I ran 6 bismuth-doped crystals that contain nitrogen through VASP at the LDA level. The table gives their distance to the site's neighbours and change in volume per atom.

```
crystal    crystal structure                                                                defect  mean distance to neighbours (Å)  change in volume (%)
ZrHfN2                 P-3m1                                            Bi-doped, cell of 32 atoms                           2.4189                   2.2
HfNbN2                 P-3m1                                            Bi-doped, cell of 32 atoms                           2.3938                   3.1
ZrTaNb2N4               P3m1  Bi-doped, −2.4% biaxial strain in the (0001) plane, cell of 32 atoms                           2.3648                   1.6
MoN                 P6_3/mmc                                            Bi-doped, cell of 32 atoms                           2.3635                   3.8
ZrHfTiN3                P3m1                                            Bi-doped, cell of 24 atoms                           2.3514                   3.7
Si5GeN8                  I-4                                            Bi-doped, cell of 28 atoms                           2.1757                   5.9
```

Of all these crystals, Bi-doped ZrHfN2 has the largest distance to the site's neighbours and Bi-doped Si5GeN8 the smallest. The values are 2.4189 Å and 2.1757 Å. Change in volume per atom and distance to the site's neighbours tend to go opposite ways. Where the change in volume per atom is larger, the distance to the site's neighbours is usually smaller.

Bi-doped ZrTaNb2N4 and Bi-doped ZrHfN2 are a counterexample. With 2.2 % against 1.6 %, Bi-doped ZrHfN2 has the larger change in volume per atom. But its distance to the site's neighbours is larger: 2.4189 Å, against 2.3648 Å for Bi-doped ZrTaNb2N4. Of these crystals, 3 contain hafnium. Their mean distance to the site's neighbours is 2.3880 Å, against 2.3013 Å for the rest.